I calculated the density and volume per atom of 17 crystals of space group R3m with PET-OMAD-S+D3(BJ), using UPET 0.3.1, and put the results in the table below. The average atomic mass is fixed by the formula, so it doesn't depend on the calculations.

```
crystal       density (g/cm³)  volume per atom (Å³)  mean atomic mass (u)
Bi2Sb2Te3Se3             7.57                  28.1                128.12
In5SbAs4                 5.80                  28.5                 99.55
WSeS                     9.30                  17.6                 98.29
MoTeS                    7.38                  19.2                 85.20
In2AsP                   5.36                  26.0                 83.88
Al2TeSe                  4.17                  25.9                 65.13
AlB3Sb3As                5.53                  18.8                 62.45
Ga2AsP                   4.91                  20.7                 61.34
MgZnSeS                  3.84                  21.7                 50.18
InAlN2                   5.56                  12.7                 42.45
Al2Ga3P5                 3.52                  19.7                 41.80
Al2AsP                   3.15                  21.1                 39.96
Mg2SeS                   2.82                  23.5                 39.91
Ga3AlN4                  5.53                  11.0                 36.52
Sc2AlGa2N5               5.61                   9.7                 32.64
GaBPN                    4.55                  11.4                 31.38
ScAl2GaN4                5.13                   9.1                 28.08
```

I see a tendency for a higher mean atomic mass to come with a larger volume per atom, with a few entries that don't follow it. I'd point to WSeS and Mg2SeS as one exception. The mean atomic mass is 98.29 u for WSeS and 39.91 u for Mg2SeS, while the volume per atom is 17.6 Å³ for WSeS and 23.5 Å³ for Mg2SeS, so the volume per atom of WSeS is smaller despite its higher mean atomic mass. The 5 crystals that contain nitrogen have a mean volume per atom of 10.8 Å³, the others one of 22.6 Å³.